## Defect formation energy and density of states near the Fermi level of point defects in crystals that contain niobium

For 8 point defects in crystals that contain niobium I give here the defect formation energy and density of states near the Fermi level. The values come from my own calculations with r2SCAN, run in GPAW.

| crystal | crystal structure | defect | defect formation energy (eV) | DOS within 0.4 eV of the Fermi level (states/eV per atom) |
|---|---|---|---|---|
| TiTaNb2N4 | P3m1 | N vacancy (next to 3 Nb and 3 Ta), cell of 31 atoms | 4.6 | 0.34 |
| Ti3NbC2 | Imm2 | Ti vacancy (site 3 of 3), cell of 23 atoms | 4.6 | 0.57 |
| Nb3Pb | Pm-3n | Pb vacancy, cell of 31 atoms | 3.8 | 1.12 |
| TaNbN | P31m | N vacancy (site 1 of 2), cell of 26 atoms | 3.6 | 0.48 |
| ZrNb3C2N2 | P3m1 | H interstitial, cell of 33 atoms | 0.8 | 0.34 |
| ZrTaNb2N4 | P-6m2 | H interstitial, cell of 33 atoms | 0.5 | 0.24 |
| NbH2 | fluorite | H vacancy, cell of 47 atoms | −0.1 | 0.33 |
| Ti2TaNbC4 | R3m | Ta-on-Nb antisite, cell of 32 atoms | −0.1 | 0.28 |

The density of states near the Fermi level ranges from 0.24 states/eV per atom for the H interstitial in ZrTaNb2N4 to 1.12 states/eV per atom for the Pb vacancy in Nb3Pb. Where one crystal has a higher density of states near the Fermi level than another, its defect formation energy is usually higher too. The defect formation energy of the Pb vacancy in Nb3Pb is lower than that of the N vacancy in TiTaNb2N4 (3.8 eV against 4.6 eV), even though the Pb vacancy in Nb3Pb has the higher density of states near the Fermi level (1.12 states/eV per atom against 0.34 states/eV per atom). The 4 crystals that contain tantalum have a mean density of states near the Fermi level of 0.34 states/eV per atom. The others average 0.59 states/eV per atom.

All defects here are neutral. Their energies refer to atoms exchanged with the pure elements.